# Computed product of resistivity and mean free path, lattice parameter a and lattice parameter b for crystals of space group Pmmm that contain copper

The table lists the product of resistivity and mean free path, lattice parameter a and lattice parameter b of 6 crystals of space group Pmmm that contain copper, calculated with r2SCAN in the unnamed plane-wave code. Mean atomic masses are taken from the chemical formula, not calculated.

```
crystal  resistivity × mean free path (×10⁻¹⁶ Ω m²)  a (Å)  b (Å)  mean atomic mass (u)
Cu3Pt                                           9.6  2.698  3.544                 96.43
NiCu3                                           8.3  2.517  3.513                 62.33
AlCu3                                           7.5  2.719  3.396                 54.41
TiNbCu2                                         7.0  2.774  3.867                 66.97
TiCu2Mo                                         6.7  2.724  3.861                 67.73
Al5Cu                                           6.4  2.772  3.907                 33.08
```

Cu3Pt marks the upper end of the product of resistivity and mean free path range with 9.6 ×10⁻¹⁶ Ω m², and Al5Cu the lower end with 6.4 ×10⁻¹⁶ Ω m². Product of resistivity and mean free path and lattice parameter a mostly move in opposite directions in this set. Cu3Pt has a larger product of resistivity and mean free path than NiCu3, 9.6 ×10⁻¹⁶ Ω m² against 8.3 ×10⁻¹⁶ Ω m², but a larger lattice parameter a, 2.698 Å against 2.517 Å. This runs against the trend.